The table lists density of states near the Fermi level and substitution energy for 7 point defects in crystals that contain platinum. All values were calculated with r2SCAN in VASP.

```
crystal,crystal structure,defect,DOS within 0.4 eV of the Fermi level (states/eV per atom),substitution energy (eV)
AlPt3,Cu3Au type,"Si-doped, cell of 32 atoms",0.55,1.434
MnPt3,Cu3Au type,"Al-doped, cell of 32 atoms",0.67,-0.759
Ti3PtSi4,Pm,"Mo-doped, cell of 32 atoms",0.55,1.013
Pt2Ge,P-62m,"Au-doped, cell of 27 atoms",0.16,0.456
In2Pt,antifluorite,"Au-doped, cell of 24 atoms",0.39,0.801
Al2Pt,antifluorite,"Cd-doped, cell of 24 atoms",0.37,1.414
TiPt3Si4,Pm,"As-doped, cell of 32 atoms",0.45,0.378
```

Sorting the table by density of states near the Fermi level leaves the substitution energy without any clear pattern. The energies assume neutral defects and atoms exchanged with the pure elements.